## Table of minimum optical phonon frequency, transverse speed of sound and shear modulus for crystals that contain indium

I calculated the minimum optical phonon frequency, transverse speed of sound and shear modulus of 16 crystals that contain indium with MACE-MPA-0, using MACE 0.3.16, and put the results in the table below.

| crystal | min. optical phonon at Γ (cm⁻¹) | transverse speed of sound (km/s) | shear modulus (GPa) |
|---|---|---|---|
| Y3Sc4InN8 (Pm) | 98.9 | 4.86 | 127.4 |
| Zn2InPN4 (I-4) | 139.1 | 3.58 | 74.0 |
| Y3In2N5 (R-3m) | 61.5 | 3.46 | 79.8 |
| GaInB2N4 (Pm) | 68.5 | 3.26 | 52.8 |
| Ga3In2N5 (R3m) | 56.5 | 3.18 | 63.8 |
| Y3InN (Pm-3m) | 107.8 | 3.16 | 58.1 |
| Li2In2SiGe3O12 (P1) | 88.5 | 3.13 | 44.5 |
| GaIn5N6 (Pmm2) | 63.0 | 2.81 | 51.9 |
| ScInCu2O4 (P-3m1) | 36.1 | 2.61 | 36.1 |
| In2CO (P-6m2) | -84.4 | 2.14 | 31.1 |
| Ga2In3SbAs4 (Imm2) | 42.6 | 2.07 | 22.5 |
| AlInSbN (P3m1) | 69.1 | 2.01 | 20.8 |
| In8Sb3As3P2 (P3m1) | 19.3 | 1.94 | 19.6 |
| MgInAgSe3 (Cm) | 33.4 | 1.66 | 13.1 |
| AlInBiAs (P3m1) | 39.2 | 1.38 | 10.8 |
| In3SbN2 (I-4m2) | 44.9 | 1.23 | 9.6 |

I get the highest minimum optical phonon frequency for Zn2InPN4, 139.1 cm⁻¹, and the lowest minimum optical phonon frequency for In2CO, -84.4 cm⁻¹. The transverse speed of sound and the minimum optical phonon frequency follow each other fairly well: a higher transverse speed of sound mostly means a higher minimum optical phonon frequency, with some exceptions. It doesn't hold for every pair. For In2CO I get a transverse speed of sound of 2.14 km/s and a minimum optical phonon frequency of -84.4 cm⁻¹, for In3SbN2 a transverse speed of sound of 1.23 km/s and a minimum optical phonon frequency of 44.9 cm⁻¹, so In2CO has the higher transverse speed of sound but its minimum optical phonon frequency is lower. I get a mean minimum optical phonon frequency of 78.8 cm⁻¹ for the 9 crystals that contain nitrogen and 25.0 cm⁻¹ for all others. Some frequencies in the table are negative. This is the usual way of writing imaginary frequencies, and their presence means the structure is not stable as given.